**Band gaps of crystals that contain caesium**

For 9 crystals that contain caesium I have computed the band gaps with optB88-vdW, using CP2K 2026.2. The results are collected in the table below. The crystal structures used here had previously been relaxed with r2SCAN. The column of mean atomic masses stands apart from the others: its values follow from the composition alone.

| crystal | mean atomic mass (u) | band gap (eV) |
|---|---|---|
| CsK3F4 (Pm-3m) | 40.8 | 5.079 |
| CsKF2 (P4/mmm) | 52.5 | 5.035 |
| Cs2AgPCl6 (Fm-3m) | 61.7 | 0.907 |
| Cs2YAgCl6 (Fm-3m) | 67.5 | 3.778 |
| Cs2Ca2Br3Cl3 (Pmm2) | 69.2 | 4.631 |
| Cs4Si3S3 (Fmm2) | 71.2 | 0.000 |
| Cs4Ge3S3 (Fmm2) | 84.6 | 0.000 |
| Cs4Sn3S3 (Fmm2) | 98.4 | 0.000 |
| Cs2Pb2Br3Cl3 (Pmm2) | 102.6 | 1.847 |

Looking down the table, I see that the crystals with a higher mean atomic mass mostly show a smaller band gap. A counterexample: Cs2Pb2Br3Cl3 (mean atomic mass 102.6 u, band gap 1.847 eV) and Cs4Si3S3 (mean atomic mass 71.2 u, band gap 0.000 eV). The mean atomic mass of Cs2Pb2Br3Cl3 is higher, yet its band gap is larger. I find another exception in Cs2Ca2Br3Cl3 and Cs2AgPCl6. With a mean atomic mass of 69.2 u, Cs2Ca2Br3Cl3 exceeds Cs2AgPCl6 (61.7 u), but the band gap of Cs2Ca2Br3Cl3, 4.631 eV, is larger than the 0.907 eV found for Cs2AgPCl6. Among the crystals that contain sulfur, of which there are 3, the band gap averages 0.000 eV, while among the rest it averages 3.546 eV. These results do not tell us which of the crystals can be made in practice. Several of them exist only as calculated structures.